For 9 crystals that contain oxygen, band gaps were computed with Quantum ESPRESSO 7.5 at the AM05 level and are collected below. Prior to these calculations, the geometries were relaxed using PBE. Mean atomic masses follow directly from the chemical formulae and were not computed.

```
crystal	mean atomic mass (u)	band gap (eV)
HfO2 (I4_1/amd)	70.16	4.47
HfO2 (P2_1/c)	70.16	4.05
SrHfO3 (cubic perovskite)	62.82	3.71
Sr2ZrHfO6 (Amm2)	54.09	3.52
Hf2SiSnO8 (I-4m2)	52.65	3.32
TiSnPb2O6 (Pmm2)	67.70	1.87
Sr2FeNiO6 (P4/mmm)	38.58	0.00
VWO4 (Cmmm)	49.80	0.00
CdO (rock salt)	64.20	0.00
```

On average, band gap is 3.81 eV for the 5 crystals that contain hafnium and 0.47 eV for the rest. In general, mean atomic mass and band gap rise together in this set. For CdO and Hf2SiSnO8, the trend is reversed: 64.20 u against 52.65 u in mean atomic mass, but 0.00 eV against 3.32 eV in band gap, so the band gap of CdO is smaller.

In general, AM05 underestimates band gaps relative to measurement.